Crystals that contain aluminium: volume per atom and bulk modulus

For 9 crystals that contain aluminium I calculated the volume per atom and bulk modulus with PBEsol, using VASP 6.6.1. The results are in the table below.

| crystal | volume per atom (Å³) | bulk modulus (GPa) |
|---|---|---|
| Al2InBi3 (I-4m2) | 33.9 | 40.47 |
| Al2Ga2SbAs3 (Fmm2) | 24.2 | 65.64 |
| Al2SbAs (P-3m1) | 20.5 | 76.37 |
| ScAlAs2 (P4/mmm) | 19.3 | 87.25 |
| Al4As3P (Pm-3m) | 17.6 | 93.31 |
| ThAl8Cu4 (I4/mmm) | 15.4 | 111.45 |
| Al3Cu2 (P-3m1) | 14.5 | 111.77 |
| TiAl (P2/m) | 15.9 | 117.75 |
| ScAlIn2N4 (Pm) | 13.8 | 150.51 |

Bulk modulus ranges from 40.47 GPa for Al2InBi3 up to 150.51 GPa for ScAlIn2N4. On the whole, bulk modulus falls as volume per atom rises in this table, with some exceptions. One case against the trend: for TiAl the volume per atom is 15.9 Å³ and the bulk modulus is 117.75 GPa, for ThAl8Cu4 the volume per atom is 15.4 Å³ and the bulk modulus is 111.45 GPa. The larger volume per atom here comes with the higher bulk modulus.